We calculated band gaps for 9 crystals that contain tin with HISS in the unnamed code, and the results are collected in the table below. The geometries were taken as relaxed with PBEsol, a different method from the one used for these results. The mean atomic mass in the table is not a calculated result. It follows directly from the formula.

```json
[
  {"crystal": "Mn3Sn", "structure": "P6_3/mmc", "mean atomic mass (u)": 70.9, "band gap (eV)": 0.0},
  {"crystal": "MnNiSn", "structure": "P6_3/mmc", "mean atomic mass (u)": 77.4, "band gap (eV)": 0.0},
  {"crystal": "Fe3Sn", "structure": "P6_3/mmc", "mean atomic mass (u)": 71.6, "band gap (eV)": 0.0},
  {"crystal": "Sc2CoSn", "structure": "P4/mmm", "mean atomic mass (u)": 66.9, "band gap (eV)": 0.0},
  {"crystal": "GeSn4Te5", "structure": "R-3m", "mean atomic mass (u)": 118.5, "band gap (eV)": 0.2},
  {"crystal": "PdSnS", "structure": "Pca2_1", "mean atomic mass (u)": 85.7, "band gap (eV)": 0.4},
  {"crystal": "Cd2Sn2Sb3P", "structure": "C2", "mean atomic mass (u)": 107.3, "band gap (eV)": 0.6},
  {"crystal": "Cu2HgSnS4", "structure": "I-4", "mean atomic mass (u)": 71.8, "band gap (eV)": 1.1},
  {"crystal": "MgCu2SnS4", "structure": "I-4", "mean atomic mass (u)": 49.8, "band gap (eV)": 1.9}
]
```

Taking the 3 crystals that contain sulfur as one group, their mean band gap is 1.1 eV, while the rest of the table averages 0.1 eV. We could not find any clear link between band gap and mean atomic mass in these results.